### Results for films that contain aluminium: net spin moment per atom and density of states near the Fermi level

The table below lists the net spin moment per atom and density of states near the Fermi level of 8 films that contain aluminium, as calculated with r2SCAN in the unnamed code. Before these calculations, the crystal structures had been relaxed with a different method, PBEsol.

| crystal | crystal structure | film | net moment per atom (μB) | DOS within 0.2 eV of the Fermi level (states/eV per atom) |
|---|---|---|---|---|
| Y2Mn2AlSb(010) | Amm2 | 7.9 Å | 0.989 | 0.67 |
| MnAl2Co(110) | P4/mmm | 4.0 Å | 1.184 | 0.65 |
| AlFe(110) | – | 8 Å, Al at the surface | 1.069 | 0.64 |
| AlFe2Rh(110) | – | 8 Å, Rh at the surface | 1.613 | 0.63 |
| AlInCo4Cu2(001) | – | 8 Å, In at the surface | 0.816 | 0.62 |
| AlCoCu(110) | I4mm | 6.0 Å | 0.426 | 0.50 |
| MnAlGaCo(110) | – | 8 Å, Ga at the surface | 0.944 | 0.46 |
| Li10V3Cr2Al5O20(100) | – | 10 Å, Cr at the surface | 0.300 | 0.25 |

As a broad tendency, the crystals with a higher density of states near the Fermi level are also the ones with a larger net spin moment per atom, though not in every case. Not every pair fits the tendency. The density of states near the Fermi level of Y2Mn2AlSb(010) (0.67 states/eV per atom) is higher than that of AlFe2Rh(110) (0.63 states/eV per atom), but the net spin moment per atom of Y2Mn2AlSb(010), 0.989 μB, is smaller than the 1.613 μB found for AlFe2Rh(110). The largest net spin moment per atom in this set belongs to AlFe2Rh(110) (1.613 μB), and the smallest net spin moment per atom belongs to Li10V3Cr2Al5O20(100) (0.300 μB).